The density, minimum direct gap and lattice parameter a of crystals of space group Fm-3m that contain chlorine

The table below lists the density, minimum direct gap and lattice parameter a of 12 crystals of space group Fm-3m that contain chlorine, which we calculate with optB88-vdW in CP2K 2026.2.

\begin{tabular}{lrrr}
\hline
crystal & density (g/cm³) & minimum direct gap (eV) & a (Å) \\
\hline
Cs2NaLaCl6 & 3.24 & 5.12 & 10.95 \\
Cs2NaYCl6 & 3.22 & 5.09 & 10.68 \\
Cs2LiYCl6 & 3.34 & 4.88 & 10.45 \\
Cs2NaAlCl6 & 3.25 & 3.95 & 10.26 \\
Cs2NaScCl6 & 3.17 & 3.91 & 10.46 \\
Cs2LiBiCl6 & 3.84 & 3.87 & 10.63 \\
Cs2ScAgCl6 & 3.66 & 3.34 & 10.46 \\
Cs2AgSbCl6 & 3.78 & 2.36 & 10.76 \\
Cs2AlAgCl6 & 3.78 & 2.29 & 10.25 \\
Cs2PtCl6 & 4.24 & 1.73 & 10.18 \\
Cs2AuSbCl6 & 4.27 & 1.44 & 10.75 \\
Cs2InAgCl6 & 3.96 & 0.93 & 10.56 \\
\hline
\end{tabular}

Cs2AuSbCl6 has the highest density in the table, 4.27 g/cm³, and Cs2NaScCl6 has the lowest, 3.17 g/cm³. The table shows a general tendency for the minimum direct gap to decrease as the density increases, although not in every case. An exception is Cs2NaLaCl6: its density of 3.24 g/cm³ is higher than that of Cs2NaScCl6 (3.17 g/cm³), while its minimum direct gap of 5.12 eV is larger than that of Cs2NaScCl6 (3.91 eV). Of the crystals in the table, 4 contain sodium. Their mean density is 3.22 g/cm³, that of the others 3.86 g/cm³.